Maximum atomic spin moment and gap between filled and empty levels of point defects in crystals that contain nitrogen

This entry holds the maximum atomic spin moment and gap between filled and empty levels of 9 point defects in crystals that contain nitrogen, as calculated with SCAN in VASP. Structural relaxation was done beforehand with PBE.

```
crystal     crystal structure                                             defect  max. spin moment of an atom (μB)  gap between filled and empty levels (eV)
Si2GeN4                    Cc                 N-on-Ge antisite, cell of 28 atoms                               0.3                                      0.68
Si5GeN8                   I-4         Si vacancy (site 1 of 2), cell of 27 atoms                               0.6                                      0.54
LiYNCl                    R3m                   H interstitial, cell of 29 atoms                               0.2                                      0.62
Si3Ge3N8                   C2                          B-doped, cell of 28 atoms                               0.1                                      0.00
Mg4Si3SnN8                 C2  Mg-on-Si antisite (site 2 of 2), cell of 32 atoms                               0.3                                      0.00
Al3InN4                  P3m1                       In vacancy, cell of 31 atoms                               0.6                                      0.00
InAlN2                   P3m1         In vacancy (site 3 of 3), cell of 35 atoms                               0.6                                      0.00
V3Bi3N8                    Pm                   V interstitial, cell of 29 atoms                               0.5                                      0.00
Si2N2O                 Cmc2_1                         Ge-doped, cell of 40 atoms                               0.4                                      1.35
```

Gap between filled and empty levels and maximum atomic spin moment do not appear to be connected in any clear way here.